Crystals of the CdI2 type: density, minimum direct gap and lattice parameter c

Below are the density, minimum direct gap and lattice parameter c of 9 crystals of the CdI2 type. None of these numbers are measured. They come from LDA calculations done in SIESTA 5.4.2.

\begin{tabular}{lrrr}
\hline
crystal & density (g/cm³) & minimum direct gap (eV) & c (Å) \\
\hline
HfO2 & 8.8 & 4.91 & 4.5236 \\
MgBr2 & 4.0 & 4.31 & 6.0850 \\
MgI2 & 4.7 & 3.77 & 6.6983 \\
GeO2 & 5.5 & 2.89 & 4.4325 \\
SiS2 & 2.9 & 1.91 & 5.7016 \\
SnO2 & 6.5 & 1.50 & 4.3581 \\
HfSe2 & 8.0 & 1.26 & 5.9610 \\
SiSe2 & 5.0 & 1.22 & 5.9395 \\
GeS2 & 4.0 & 1.09 & 5.5980 \\
\hline
\end{tabular}

Of all the entries, HfO2 comes out with the largest minimum direct gap (4.91 eV) and GeS2 with the smallest (1.09 eV). For these crystals, knowing the density does not help much in guessing the minimum direct gap.